Using the unnamed code, the band gap, effective electron mass and density were calculated at the r2SCAN+rVV10 level for 10 crystals of space group C2/m, and the values are summarised in the following table.

| crystal | band gap (eV) | electron mass (mₑ) | density (g/cm³) |
|---|---|---|---|
| MgCdH4O4 | 3.073 | 0.382 | 3.866 |
| Sc6BN7 | 0.479 | 0.293 | 4.213 |
| Mg4Zn2CdO7 | 2.287 | 0.293 | 5.386 |
| Sr2SiN2Cl2 | 3.135 | 0.460 | 3.204 |
| Mg4Zn3O7 | 2.972 | 0.310 | 5.111 |
| LiNbO3 | 3.947 | 1.329 | 4.178 |
| Sc4InN5 | 1.089 | 0.416 | 5.240 |
| Sc4BN5 | 0.509 | 0.310 | 4.167 |
| HfPtS4 | 0.766 | 0.399 | 6.635 |
| AlB3N4 | 3.053 | 0.905 | 2.684 |

Broadly speaking, the band gap follows the effective electron mass: where one is larger, the other is usually larger. HfPtS4 and Mg4Zn3O7 depart from this pattern: with 0.399 mₑ against 0.310 mₑ, HfPtS4 has the larger effective electron mass, yet its band gap of 0.766 eV is smaller than the 2.972 eV found for Mg4Zn3O7.